The band gap and shear modulus were calculated for 11 crystals that contain tellurium. The method is PBEsol. The program is Quantum ESPRESSO. The mean atomic mass comes from the formula, not from the calculations.

```
crystal,structure,band gap (eV),mean atomic mass (u),shear modulus (GPa)
Be2TeSe,I-42d,2.018,56.1,47
SrCa2Te3,P-3m1,1.360,91.8,24
ZrRuTe,half-Heusler,1.003,106.6,67
Zn2TeSe,P3m1,0.450,84.3,25
Ba3PbTe4,Pm-3m,1.098,141.2,18
LaTe,rock salt,0.000,133.3,23
ZnHg2Te3,I-4m2,0.000,141.6,16
Hg4TeS3,P-43m,0.000,128.3,13
Zn4TeSe2S,Pmm2,0.903,72.4,29
Hg3TeS2,P3m1,0.000,132.2,13
BaPb3Te4,Pm-3m,0.863,158.7,21
```

Crystals with a higher shear modulus mostly have a larger band gap. Zn2TeSe is an exception. Its shear modulus is higher than that of Ba3PbTe4 (25 GPa against 18 GPa). But its band gap is smaller: 0.450 eV against 1.098 eV.